Point defects in crystals that contain sulfur: change in volume per atom and distance to the site's neighbours

The table below lists the change in volume per atom and distance to the site's neighbours of 8 point defects in crystals that contain sulfur, all calculated with PET-OMat-S+D3(BJ) in UPET.

| crystal | crystal structure | defect | change in volume (%) | mean distance to neighbours (Å) |
|---|---|---|---|---|
| Na2SO4 | Fddd | 16.7% V | 2.74 | 1.7328 |
| Zn3CdS4 | P3m1 | P-doped, cell of 32 atoms | 0.17 | 2.4028 |
| CdHgSeS | R3m | Zn-doped, cell of 28 atoms | -1.75 | 2.4267 |
| Ga8Se7S | P3m1 | 14.3% As | -0.88 | 2.4856 |
| ZnCd2SeS2 | P3m1 | 25% As | 1.74 | 2.5828 |
| NbS3 | P-1 | 25% Zr | 2.03 | 2.6081 |
| Zn4Te2SeS | P3m1 | Cd-doped, cell of 32 atoms | 1.53 | 2.6643 |
| ZrHfS4 | P-3m1 | I-doped, cell of 36 atoms | 1.68 | 2.9611 |

Among these crystals, no consistent link between the change in volume per atom and the distance to the site's neighbours stands out. Of all the crystals in the table, Na2SO4 with 16.7% V has the largest change in volume per atom, at 2.74 %, and Zn-doped CdHgSeS has the smallest, at -1.75 %.